Formation energy, density and density of states near the Fermi level of crystals that contain silicon

Below you will find 17 crystals that contain silicon, together with their formation energy, density and density of states near the Fermi level. These numbers were calculated using CP2K and PBE.

```json
[
  {"crystal": "SnGeSiC", "structure": "Cm", "formation energy (eV/atom)": 0.5038, "density (g/cm³)": 5.1, "DOS within 0.2 eV of the Fermi level (states/eV per atom)": 0.277},
  {"crystal": "CoSi", "structure": "zinc blende", "formation energy (eV/atom)": 0.4661, "density (g/cm³)": 4.4, "DOS within 0.2 eV of the Fermi level (states/eV per atom)": 0.536},
  {"crystal": "SiSnPb", "structure": "P3m1", "formation energy (eV/atom)": 0.3497, "density (g/cm³)": 6.0, "DOS within 0.2 eV of the Fermi level (states/eV per atom)": 0.250},
  {"crystal": "Si4GeSn3", "structure": "R3m", "formation energy (eV/atom)": 0.1918, "density (g/cm³)": 4.2, "DOS within 0.2 eV of the Fermi level (states/eV per atom)": 0.149},
  {"crystal": "Si3GeSn2", "structure": "Imm2", "formation energy (eV/atom)": 0.1518, "density (g/cm³)": 4.2, "DOS within 0.2 eV of the Fermi level (states/eV per atom)": 0.086},
  {"crystal": "VSiC2", "structure": "R3m", "formation energy (eV/atom)": 0.0646, "density (g/cm³)": 3.9, "DOS within 0.2 eV of the Fermi level (states/eV per atom)": 0.518},
  {"crystal": "ZrWSi3Ge", "structure": "Amm2", "formation energy (eV/atom)": -0.2346, "density (g/cm³)": 7.7, "DOS within 0.2 eV of the Fermi level (states/eV per atom)": 0.353},
  {"crystal": "Ni4SiGe3", "structure": "Cm", "formation energy (eV/atom)": -0.2672, "density (g/cm³)": 7.3, "DOS within 0.2 eV of the Fermi level (states/eV per atom)": 0.396},
  {"crystal": "ZrSiCN", "structure": "P4/mmm", "formation energy (eV/atom)": -0.3463, "density (g/cm³)": 5.4, "DOS within 0.2 eV of the Fermi level (states/eV per atom)": 0.163},
  {"crystal": "Ni2IrSi6", "structure": "I4/mmm", "formation energy (eV/atom)": -0.3730, "density (g/cm³)": 6.3, "DOS within 0.2 eV of the Fermi level (states/eV per atom)": 0.178},
  {"crystal": "HfTaSi2", "structure": "Immm", "formation energy (eV/atom)": -0.3842, "density (g/cm³)": 10.3, "DOS within 0.2 eV of the Fermi level (states/eV per atom)": 0.401},
  {"crystal": "TiMo2Si6", "structure": "C222", "formation energy (eV/atom)": -0.4732, "density (g/cm³)": 5.5, "DOS within 0.2 eV of the Fermi level (states/eV per atom)": 0.368},
  {"crystal": "Hf2TaNiSi4", "structure": "Pm", "formation energy (eV/atom)": -0.5076, "density (g/cm³)": 9.5, "DOS within 0.2 eV of the Fermi level (states/eV per atom)": 0.451},
  {"crystal": "Ti2V2Si3Ge", "structure": "Pm", "formation energy (eV/atom)": -0.5080, "density (g/cm³)": 5.1, "DOS within 0.2 eV of the Fermi level (states/eV per atom)": 0.712},
  {"crystal": "PtIrSiGe", "structure": "Pmn2_1", "formation energy (eV/atom)": -0.5281, "density (g/cm³)": 13.0, "DOS within 0.2 eV of the Fermi level (states/eV per atom)": 0.148},
  {"crystal": "ZrIr3Si3Ge", "structure": "Pm", "formation energy (eV/atom)": -0.5285, "density (g/cm³)": 10.7, "DOS within 0.2 eV of the Fermi level (states/eV per atom)": 0.287},
  {"crystal": "LaPtSi", "structure": "I4_1md", "formation energy (eV/atom)": -1.1146, "density (g/cm³)": 8.9, "DOS within 0.2 eV of the Fermi level (states/eV per atom)": 0.668}
]
```

The highest formation energy in this table is that of SnGeSiC, 0.5038 eV/atom, while the lowest is that of LaPtSi, -1.1146 eV/atom. The density and the formation energy tend to move in opposite directions in this table, although not without exception.

Compare ZrWSi3Ge with Ti2V2Si3Ge. Although ZrWSi3Ge has the higher density of the two (7.7 g/cm³ and 5.1 g/cm³), its formation energy of -0.2346 eV/atom is higher than the -0.5080 eV/atom of Ti2V2Si3Ge. Splitting the table in two is useful here: the 4 crystals that contain tin average 0.2993 eV/atom in formation energy, and the others average -0.3642 eV/atom.